### Films that contain oxygen: calculated mean nearest-neighbour distance and surface energy

The table below lists the mean nearest-neighbour distance and surface energy of 13 films that contain oxygen, calculated with SevenNet-l3i5 in SevenNet 0.13.0.

| crystal | crystal structure | film | mean nearest-neighbour distance (Å) | surface energy (J/m²) |
|---|---|---|---|---|
| Ba2Sr2P2O(100) | I4/mmm | 4.8 Å | 2.797 | 0.442 |
| CuSnO2(100) | P4/nmm | 7.6 Å | 2.040 | 0.449 |
| GaInO3(0001) | R-3 | 19.1 Å | 2.009 | 0.976 |
| IrO2(100) | rutile | 11.4 Å | 1.964 | 1.730 |
| ZnSnO3(0001) | R-3 | 4.7 Å | 1.956 | 0.315 |
| LuNbO4(001) | P2/c | 5.2 Å | 1.940 | 0.736 |
| Li2CuO2(010) | Immm | 7.4 Å | 1.937 | 0.558 |
| Ta2O5(010) | Pmmn | 19.5 Å | 1.930 | 0.662 |
| Ga2O3(0001) | R-3c | 11.2 Å | 1.905 | 0.859 |
| RuO2(001) | rutile | 6.2 Å | 1.878 | 1.886 |
| AlGaO3(10-11) | R-3 | 16.1 Å | 1.861 | 1.611 |
| GeO2(001) | rutile | 7.3 Å | 1.847 | 1.930 |
| Si2N2O(010) | Cmc2_1 | 5.5 Å | 1.636 | 2.072 |

- The mean nearest-neighbour distance tends to be smaller where the surface energy is higher, although the trend is not strict.
- An exception is GaInO3(0001): its surface energy (0.976 J/m²) is higher than that of Li2CuO2(010) (0.558 J/m²), yet its mean nearest-neighbour distance (2.009 Å) is larger than that of Li2CuO2(010) (1.937 Å).
- Although Ba2Sr2P2O(100) and CuSnO2(100) have nearly the same surface energy (0.442 J/m² and 0.449 J/m²), their mean nearest-neighbour distance differs markedly (2.797 Å and 2.040 Å).
- Of all entries, Si2N2O(010) shows the highest surface energy, 2.072 J/m², and ZnSnO3(0001) the lowest, 0.315 J/m².